My calculations with LDA in VASP gave the mean nearest-neighbour distance and density of states near the Fermi level of the 7 sheets that contain oxygen shown in the table.

\begin{tabular}{lrrr}
\hline
crystal & form & mean nearest-neighbour distance (Å) & DOS within 0.2 eV of the Fermi level (states/eV per atom) \\
\hline
NbSeO & 2 layers & 2.24 & 1.2 \\
RuO2 & single layer & 1.97 & 1.0 \\
Pt2TeO & single layer & 2.34 & 0.8 \\
NbO2 & 2 layers & 2.05 & 0.7 \\
CuO & single layer & 1.91 & 0.6 \\
ReMoO6 & single layer & 1.79 & 0.2 \\
Bi3O4 & single layer & 2.34 & 0.2 \\
\hline
\end{tabular}

Comparing the mean nearest-neighbour distance with the density of states near the Fermi level, I did not see a consistent pattern in these crystals.